For 8 crystals of three elements, the formation energy and mean nearest-neighbour distance were calculated with PET-OMat-S+D3(BJ), using UPET, and the results are collected in the following table. The mean atomic mass follows from the formula and is therefore not a calculated result.

```
crystal,mean atomic mass (u),formation energy (eV/atom),mean nearest-neighbour distance (Å)
LiMgN (P4_2/mmc),15,-0.767,2.14
Ge2SiN4 (Imma),33,-0.503,1.90
W2TeSe3 (P-3m1),122,-0.415,2.57
Ga3In2N5 (R3m),51,-0.317,1.99
Ga4SbAs3 (Cmc2_1),78,-0.217,2.48
GaInAs2 (R3m),84,-0.200,2.51
BiSbTe3 (Cm),143,-0.176,3.04
In4Sb3As (Amm2),112,-0.052,2.75
```

- A tendency can be seen in the table: a larger mean nearest-neighbour distance mostly comes with a higher formation energy.
- Compare W2TeSe3 with Ga4SbAs3. The mean nearest-neighbour distance is larger for W2TeSe3 (2.57 Å, against 2.48 Å), while the formation energy of W2TeSe3 is lower (−0.415 eV/atom, against −0.217 eV/atom).
- The formation energy is highest for In4Sb3As, at −0.052 eV/atom, and lowest for LiMgN, at −0.767 eV/atom.